Minimum direct gap and lattice parameter a in a set of crystals of space group Immm

Listed here are 6 crystals of space group Immm together with their minimum direct gap and lattice parameter a, each value having been calculated at the optB88-vdW level in SIESTA.

\begin{tabular}{lrr}
\hline
crystal & minimum direct gap (eV) & a (Å) \\
\hline
K2Sr3La2O7 & 1.99 & 3.7852 \\
Mg2CdO3 & 2.35 & 3.1248 \\
Na5Br2Cl3 & 4.41 & 4.0785 \\
Cs5Br2Cl3 & 4.42 & 4.9684 \\
Rb5Br2Cl3 & 4.47 & 4.7317 \\
K5Br2Cl3 & 4.67 & 4.5186 \\
\hline
\end{tabular}

A larger lattice parameter a is usually accompanied by a larger minimum direct gap in this table. Not every pair follows the trend. Cs5Br2Cl3, whose lattice parameter a is larger than that of K5Br2Cl3 (4.9684 Å versus 4.5186 Å), has a minimum direct gap of 4.42 eV, which is smaller than the 4.67 eV found for K5Br2Cl3.